Here we look at 7 films with (110) faces. For each one the table gives ionisation energy and surface energy, calculated with PBEsol using VASP 6.6.1.

| crystal | crystal structure | film | ionisation energy (eV) | surface energy (J/m²) |
|---|---|---|---|---|
| Rb2IBr(110) | P4/mmm | 10.6 Å | 5.710 | 0.08 |
| LiTeH(110) | Pmc2_1 | 3.7 Å | 5.287 | 0.18 |
| BeSiAs2(110) | I-42d | 7.5 Å | 5.196 | 1.00 |
| CsTlICl(110) | P4mm | 10.2 Å | 4.888 | 0.09 |
| ReMoTe2S2(110) | Imm2 | 10.0 Å | 4.711 | 0.59 |
| InBi(110) | zinc blende | 4.7 Å | 4.411 | 0.28 |
| TiPtGe(110) | half-Heusler | 12.5 Å | 4.362 | 2.15 |

Of all the crystals here, TiPtGe(110) has the highest surface energy, with 2.15 J/m². The lowest surface energy is found for Rb2IBr(110), with 0.08 J/m². On the whole, a higher surface energy goes with a lower ionisation energy in this table. A few crystals may not follow this. Not every pair fits. Compare BeSiAs2(110) (surface energy 1.00 J/m², ionisation energy 5.196 eV) with InBi(110) (surface energy 0.28 J/m², ionisation energy 4.411 eV). The surface energy is higher for BeSiAs2(110), and yet the ionisation energy is higher.